Listed here are outward shift of the neighbours and defect formation energy for 14 point defects in crystals that contain mercury. The values were obtained from calculations with PBE in Quantum ESPRESSO 7.5.

```json
[
  {"crystal": "ZnCdHgS3", "crystal structure": "P3m1", "defect": "Cd-on-Hg antisite, cell of 24 atoms", "mean outward shift of neighbours (Å)": -0.018, "defect formation energy (eV)": -1.0},
  {"crystal": "HgSnPN", "crystal structure": "P3m1", "defect": "Sn-on-Hg antisite, cell of 36 atoms", "mean outward shift of neighbours (Å)": -0.155, "defect formation energy (eV)": -1.0},
  {"crystal": "Cs4CdHgTe2", "crystal structure": "R-3m", "defect": "Hg-on-Cd antisite, −2% biaxial strain in the (0001) plane, cell of 32 atoms", "mean outward shift of neighbours (Å)": -0.005, "defect formation energy (eV)": -0.6},
  {"crystal": "CdHgTeSe", "crystal structure": "R3m", "defect": "Te-on-Se antisite, cell of 28 atoms", "mean outward shift of neighbours (Å)": 0.127, "defect formation energy (eV)": 0.1},
  {"crystal": "Cs2HgPdI6", "crystal structure": "I4/mmm", "defect": "Hg-on-Pd antisite, cell of 40 atoms", "mean outward shift of neighbours (Å)": 0.237, "defect formation energy (eV)": 0.3},
  {"crystal": "K4HgP2", "crystal structure": "R-3m", "defect": "P-on-Hg antisite, cell of 28 atoms", "mean outward shift of neighbours (Å)": -0.489, "defect formation energy (eV)": 0.5},
  {"crystal": "Na2HgO2", "crystal structure": "I4/mmm", "defect": "Na-on-Hg antisite, cell of 25 atoms", "mean outward shift of neighbours (Å)": 0.154, "defect formation energy (eV)": 0.9},
  {"crystal": "ZnHgS2", "crystal structure": "P3m1", "defect": "Hg-on-Zn antisite (site 2 of 3), cell of 36 atoms", "mean outward shift of neighbours (Å)": 0.179, "defect formation energy (eV)": 1.3},
  {"crystal": "HgCdTe2", "crystal structure": "P-4m2", "defect": "Te-on-Hg antisite, cell of 32 atoms", "mean outward shift of neighbours (Å)": 0.139, "defect formation energy (eV)": 1.4},
  {"crystal": "ZnHgSeS", "crystal structure": "R3m", "defect": "Se vacancy, cell of 27 atoms", "mean outward shift of neighbours (Å)": -0.180, "defect formation energy (eV)": 1.7},
  {"crystal": "Hg2SeS", "crystal structure": "P3m1", "defect": "Se vacancy, −0.75% biaxial strain in the (0001) plane, cell of 35 atoms", "mean outward shift of neighbours (Å)": 0.523, "defect formation energy (eV)": 1.9},
  {"crystal": "MgHgS2", "crystal structure": "P3m1", "defect": "Hg-on-Mg antisite, cell of 36 atoms", "mean outward shift of neighbours (Å)": 0.105, "defect formation energy (eV)": 2.6},
  {"crystal": "Zn4CdHgTe6", "crystal structure": "P3m1", "defect": "Hg-on-Te antisite (site 1 of 6), cell of 36 atoms", "mean outward shift of neighbours (Å)": 0.089, "defect formation energy (eV)": 2.7},
  {"crystal": "CdHgSeS", "crystal structure": "P3m1", "defect": "Cd vacancy, cell of 35 atoms", "mean outward shift of neighbours (Å)": -0.205, "defect formation energy (eV)": 3.2}
]
```

No clear relation between the outward shift of the neighbours and the defect formation energy is seen in this table.

The defects are neutral, and their energies are given for atoms exchanged with the pure elements.